Calculated density of states near the Fermi level, distance to the site's neighbours and change in volume per atom of point defects in crystals that contain zirconium

In what follows, 14 point defects in crystals that contain zirconium are compared by their density of states near the Fermi level, distance to the site's neighbours and change in volume per atom, all calculated with r2SCAN in VASP.

| crystal | crystal structure | defect | DOS within 0.4 eV of the Fermi level (states/eV per atom) | mean distance to neighbours (Å) | change in volume (%) |
|---|---|---|---|---|---|
| ZrHfN2 | Pmma | 25% W | 0.32 | 2.228 | -2.0 |
| Zr3TiN4 | P4/mmm | C-doped, cell of 32 atoms | 0.36 | 2.241 | 0.6 |
| ZrHfCN | P3m1 | Mo-doped, cell of 36 atoms | 0.29 | 2.255 | -1.0 |
| Zr2N | P4_2/mnm | O-doped, cell of 24 atoms | 0.45 | 2.289 | -0.2 |
| ZrWN2 | P-6 | 11.1% Bi | 0.15 | 2.318 | 1.1 |
| Zr3CN2 | I4/mmm | 25% O | 0.27 | 2.343 | 0.0 |
| Zr2Hf5NbN8 | Pm | 12.5% O | 0.28 | 2.364 | 0.4 |
| ZrHf2C3 | P-3m1 | P-doped, cell of 24 atoms | 0.15 | 2.466 | 3.4 |
| Zr6CN5 | P-3m1 | 5% S | 0.30 | 2.486 | 1.9 |
| ZrTaSi2 | R-3m | Mo-doped, cell of 28 atoms | 0.42 | 2.494 | -2.2 |
| ZrMo2 | cubic Laves | 6.25% Nb | 0.61 | 2.718 | 0.5 |
| Zr4Co7Si6 | Im-3m | Hf-doped, cell of 34 atoms | 0.51 | 2.739 | -0.3 |
| ZrAl3 | I4/mmm | 8.33% Ga | 0.26 | 2.927 | -0.2 |
| ZrTiAl2Sb2 | F222 | 25% As | 0.42 | 3.098 | -3.5 |

In this table the density of states near the Fermi level and the distance to the site's neighbours show no clear relation.